This table contains the effective electron mass and formation energy of 11 crystals that contain phosphorus. All values were obtained from calculations with PBE+D3(BJ) in GPAW 26.7.0.

```
crystal        structure  electron mass (mₑ)  formation energy (eV/atom)
SbPF10               P-1                1.25                      -2.307
ZrPCl               P3m1                1.14                      -1.188
B4PN3               R-3m                0.65                      -0.708
BPO4                I222                0.59                      -1.973
B2PN                Pmm2                0.59                      -0.227
Ta2PtP3F3             Cm                0.53                      -1.159
CdPTe3              C2/m                0.33                      -0.032
Si3Ge3As2P4           Cm                0.30                      -0.054
ZnPS3               C2/m                0.29                      -0.516
As4P3Br3              Cm                0.28                      -0.114
Al3Ga3Sb3As2P       P31m                0.15                      -0.216
```

As a general tendency, rather than a rule, the crystals with a larger effective electron mass are those with a lower formation energy. The tendency does not hold for CdPTe3 and Al3Ga3Sb3As2P. The effective electron mass is 0.33 mₑ for CdPTe3 and 0.15 mₑ for Al3Ga3Sb3As2P, but the formation energy of CdPTe3, -0.032 eV/atom, is higher than the -0.216 eV/atom of Al3Ga3Sb3As2P.

Of the crystals in the table, CdPTe3 has the highest formation energy (-0.032 eV/atom) and SbPF10 the lowest (-2.307 eV/atom). A mean formation energy of -0.128 eV/atom is found for the 3 crystals that contain arsenic, compared with -1.014 eV/atom for the rest of the table.